**Table of effective hole mass, effective electron mass and band gap for crystals that contain lead**

For 10 crystals that contain lead, effective hole mass, effective electron mass and band gap were calculated with r2SCAN+rVV10 using VASP and are tabulated below. Structures were relaxed beforehand with PBE. The mean atomic mass requires no calculation, only the formula.

| crystal | structure | mean atomic mass (u) | hole mass (mₑ) | electron mass (mₑ) | band gap (eV) |
|---|---|---|---|---|---|
| SnPb4SeS4 | I4mm | 115.47 | 0.20 | 0.2 | 0.49 |
| ZnPbS2 | R-3m | 84.17 | 0.33 | 0.2 | 0.44 |
| CdPbTe2 | P3m1 | 143.70 | 0.51 | 0.3 | 1.01 |
| CdPb3Te3S | Pmm2 | 143.61 | 0.53 | 0.4 | 0.57 |
| ZrTiPb2O6 | P4mm | 64.95 | 0.58 | 1.0 | 2.15 |
| CdPbSe2 | P3m1 | 119.39 | 0.64 | 0.4 | 1.18 |
| TaPb2BiO6 | Amm2 | 90.03 | 0.69 | 0.6 | 1.99 |
| SrCd4PbO6 | Cmmm | 70.04 | 0.78 | 0.3 | 0.57 |
| Cs2SrPbF6 | Fm-3m | 67.46 | 1.22 | 0.9 | 5.31 |
| Sc2ZrPbO6 | Pmn2_1 | 48.43 | 1.92 | 5.2 | 3.45 |

Band gap and effective hole mass tend to rise together. Compared with SrCd4PbO6, ZrTiPb2O6 has the larger band gap (2.15 eV against 0.57 eV), yet its effective hole mass of 0.58 mₑ is smaller than the 0.78 mₑ of SrCd4PbO6. At 1.92 mₑ, the effective hole mass of Sc2ZrPbO6 is the largest effective hole mass in the table. At 0.20 mₑ, that of SnPb4SeS4 is the smallest effective hole mass. The calculations leave open whether every crystal here can be made. Some exist only on paper.